Summary of work function, surface energy and density of states near the Fermi level for films that contain nickel

The table below gives the calculated work function, surface energy and density of states near the Fermi level of 10 films that contain nickel, obtained with PBEsol in SIESTA 5.4.2.

\begin{tabular}{lrrrrr}
\hline
crystal & crystal structure & film & work function (eV) & surface energy (J/m²) & DOS within 0.2 eV of the Fermi level (states/eV per atom) \\
\hline
Ni2Pt(110) & I4/mmm & 7.5 Å & 5.0 & 2.74 & 1.71 \\
Co2NiSi6(100) & Immm & 7.5 Å & 5.0 & 1.95 & 0.52 \\
Ni2Si(010) & Pnma & 5.6 Å & 4.9 & 2.47 & 0.60 \\
AlNi(110) & CsCl type & 12.2 Å & 4.7 & 1.95 & 0.48 \\
TiNiSi4(11-20) & R-3m & 5.5 Å & 4.5 & 1.79 & 0.59 \\
NiGe(001) & Pnma & 11.5 Å & 4.3 & 1.84 & 0.47 \\
Fe3NiB2(110) & Fmm2 & 5.4 Å & 4.2 & 3.16 & 0.72 \\
CoNiSiGe(010) & Pmc2\_1 & 5.8 Å & 4.1 & 2.39 & 0.51 \\
In4NiAg(100) & I422 & 6.7 Å & 4.1 & 0.76 & 0.46 \\
ZrNi(010) & Cmcm & 14.8 Å & 3.0 & 1.97 & 0.86 \\
\hline
\end{tabular}

In most cases a crystal with a higher surface energy also has a higher density of states near the Fermi level. One exception is AlNi(110), whose surface energy of 1.95 J/m² is higher than the 1.79 J/m² of TiNiSi4(11-20), whilst its density of states near the Fermi level, 0.48 states/eV per atom, is lower than 0.59 states/eV per atom. A second case of this kind involves Ni2Si(010) and ZrNi(010): with a surface energy of 2.47 J/m² against 1.97 J/m², Ni2Si(010) has the higher surface energy of the two, but a density of states near the Fermi level of 0.60 states/eV per atom, which is lower than the 0.86 states/eV per atom found for ZrNi(010). The highest surface energy belongs to Fe3NiB2(110) (3.16 J/m²), the lowest surface energy to In4NiAg(100) (0.76 J/m²).